The table below collects the calculated linear thermal expansion coefficient at 300 K, Grüneisen parameter and Young's modulus of 13 crystals of space group Cmcm that contain silicon, obtained with PBEsol in VASP.

```json
[
  {"crystal": "SrSi", "linear thermal expansion at 300 K (×10⁻⁶/K)": 13.3, "Grüneisen parameter at 300 K": 1.28, "Young's modulus (GPa)": 80},
  {"crystal": "CaSi", "linear thermal expansion at 300 K (×10⁻⁶/K)": 12.8, "Grüneisen parameter at 300 K": 1.30, "Young's modulus (GPa)": 99},
  {"crystal": "BaSi", "linear thermal expansion at 300 K (×10⁻⁶/K)": 11.8, "Grüneisen parameter at 300 K": 0.97, "Young's modulus (GPa)": 49},
  {"crystal": "TiSi2", "linear thermal expansion at 300 K (×10⁻⁶/K)": 8.8, "Grüneisen parameter at 300 K": 1.44, "Young's modulus (GPa)": 274},
  {"crystal": "YSi", "linear thermal expansion at 300 K (×10⁻⁶/K)": 8.8, "Grüneisen parameter at 300 K": 1.39, "Young's modulus (GPa)": 165},
  {"crystal": "ScSi", "linear thermal expansion at 300 K (×10⁻⁶/K)": 8.8, "Grüneisen parameter at 300 K": 1.37, "Young's modulus (GPa)": 180},
  {"crystal": "HfSi2", "linear thermal expansion at 300 K (×10⁻⁶/K)": 8.3, "Grüneisen parameter at 300 K": 1.49, "Young's modulus (GPa)": 247},
  {"crystal": "ZrSi2", "linear thermal expansion at 300 K (×10⁻⁶/K)": 8.1, "Grüneisen parameter at 300 K": 1.45, "Young's modulus (GPa)": 246},
  {"crystal": "NbSi", "linear thermal expansion at 300 K (×10⁻⁶/K)": 7.7, "Grüneisen parameter at 300 K": 1.89, "Young's modulus (GPa)": 264},
  {"crystal": "TiSi", "linear thermal expansion at 300 K (×10⁻⁶/K)": 7.6, "Grüneisen parameter at 300 K": 1.45, "Young's modulus (GPa)": 241},
  {"crystal": "HfSi", "linear thermal expansion at 300 K (×10⁻⁶/K)": 7.3, "Grüneisen parameter at 300 K": 1.61, "Young's modulus (GPa)": 246},
  {"crystal": "ZrSi", "linear thermal expansion at 300 K (×10⁻⁶/K)": 7.1, "Grüneisen parameter at 300 K": 1.53, "Young's modulus (GPa)": 241},
  {"crystal": "Si", "linear thermal expansion at 300 K (×10⁻⁶/K)": 1.1, "Grüneisen parameter at 300 K": 0.17, "Young's modulus (GPa)": 117}
]
```

- Between BaSi and TiSi2 lies the full spread in Young's modulus, from 49 GPa to 274 GPa.
- Where the Young's modulus is higher, the Grüneisen parameter is usually larger too.
- One exception is TiSi2: its Young's modulus is higher than that of ZrSi (274 GPa against 241 GPa), yet its Grüneisen parameter, 1.44, is smaller than that of ZrSi, 1.53.